A table of crystals of space group R32 that contain oxygen with their band gap and effective electron mass

Below are the band gap and effective electron mass of 6 crystals of space group R32 that contain oxygen. We calculated them with LAK, using VASP 6.6.1. The calculations used structures already relaxed with a different method, PBEsol. Bear in mind that the mean atomic mass is not a computed value. The formula fixes it.

| crystal | band gap (eV) | electron mass (mₑ) | mean atomic mass (u) |
|---|---|---|---|
| LaCo3B4O12 | 2.0 | 2.245 | 28 |
| SrSc2TiO6 | 2.5 | 1.177 | 32 |
| LaYAl2O6 | 5.4 | 1.229 | 38 |
| SrTiIn2O6 | 2.1 | 1.277 | 46 |
| SrLa2TiO6 | 2.5 | 1.149 | 51 |
| SrTiBi2O6 | 0.9 | 0.985 | 65 |

Of all the crystals here, LaCo3B4O12 has the largest effective electron mass: 2.245 mₑ. At the other end sits SrTiBi2O6, with 0.985 mₑ. Here mean atomic mass and effective electron mass mostly move in opposite directions. A higher mean atomic mass usually comes with a smaller effective electron mass. Compare SrTiIn2O6 and SrSc2TiO6. SrTiIn2O6 has the higher mean atomic mass, 46 u against 32 u. But its effective electron mass, 1.277 mₑ, is larger than the 1.177 mₑ of SrSc2TiO6. The mean effective electron mass is 1.541 mₑ for the 3 crystals that contain lanthanum, and 1.146 mₑ for the rest.